For 13 point defects in crystals that contain gold, the change in volume per atom and density of states near the Fermi level given below were computed with VASP at the r2SCAN level.

| crystal | crystal structure | defect | change in volume (%) | DOS within 0.4 eV of the Fermi level (states/eV per atom) |
|---|---|---|---|---|
| CuAuSn2 | P312 | 16.7% Ag | 1.7 | 0.339 |
| Au5Sn | R32 | Nb-doped, cell of 24 atoms | 0.2 | 0.358 |
| LaAu | Cmcm | Y-doped, cell of 24 atoms | −1.2 | 0.746 |
| AuSn | NiAs type | 25% Cu | −5.0 | 0.331 |
| AuPd | R-3m | Hg-doped, cell of 32 atoms | 0.5 | 0.614 |
| YAuSn | P6_3mc | 25% Cd | 1.3 | 0.301 |
| InAu2Bi | P-6m2 | 12.5% Ag | −0.7 | 0.302 |
| Ag3Au | Cu3Au type | Ga-doped, cell of 32 atoms | −0.1 | 0.264 |
| AuSb2 | Pa-3 | As-doped, cell of 24 atoms | −1.2 | 0.392 |
| LiAuSn2 | P-3m1 | In-doped, cell of 36 atoms | 1.8 | 0.310 |
| Ti3Au | Pm-3n | Zn-doped, cell of 32 atoms | −0.3 | 0.996 |
| Au2PdSn3 | R-3c | 16.7% Ga | −2.9 | 0.349 |
| Zr3Au | Pm-3n | In-doped, cell of 32 atoms | 0.8 | 0.907 |

The change in volume per atom ranges from −5.0 % for AuSn with 25% Cu to 1.8 % for In-doped LiAuSn2. A comparison of the density of states near the Fermi level with the change in volume per atom yields no discernible pattern across this set.